Maximum zone-centre phonon frequency without LO shift, volume per atom and band gap of crystals that contain potassium

Listed here are 12 crystals that contain potassium, each with its maximum zone-centre phonon frequency without LO shift, volume per atom and band gap as calculated in CP2K at the LDA level.

```
crystal,"max. phonon at Γ, no LO shift (cm⁻¹)",volume per atom (Å³),band gap (eV)
KLaS2 (R-3m),246.5,27.322,2.24
CsKS (half-Heusler),162.7,36.763,2.03
K2GaInSe4 (I-42m),256.9,25.386,1.83
CsKTe (half-Heusler),90.5,49.361,1.79
KInSe2 (I4/mcm),236.8,26.381,1.62
K3Sb (Fm-3m),122.3,34.589,1.03
KScTe2 (R-3m),245.9,30.152,0.56
CsKCa2P2 (Pmmm),268.2,33.637,0.00
KZn9Co2 (P6/mmm),346.4,16.215,0.00
KCuH3 (cubic perovskite),1062.7,9.395,0.00
CsKCa2As2 (Pmmm),214.6,35.792,0.00
CsKCa2Sb2 (Pmmm),192.2,42.323,0.00
```

Looking at the maximum zone-centre phonon frequency without LO shift, the values span from 90.5 cm⁻¹ for CsKTe to 1062.7 cm⁻¹ for KCuH3. There is a general tendency for the maximum zone-centre phonon frequency without LO shift to be lower in crystals whose volume per atom is larger, with some exceptions.

One exception to this is CsKCa2P2, which has a larger volume per atom than KInSe2 (33.637 Å³ against 26.381 Å³), yet its maximum zone-centre phonon frequency without LO shift of 268.2 cm⁻¹ is higher than the 236.8 cm⁻¹ of KInSe2. The series CsKCa2P2 268.2 cm⁻¹, CsKCa2As2 214.6 cm⁻¹, CsKCa2Sb2 192.2 cm⁻¹ replaces one element by the next heavier one in its group, and the maximum zone-centre phonon frequency without LO shift decreases each time.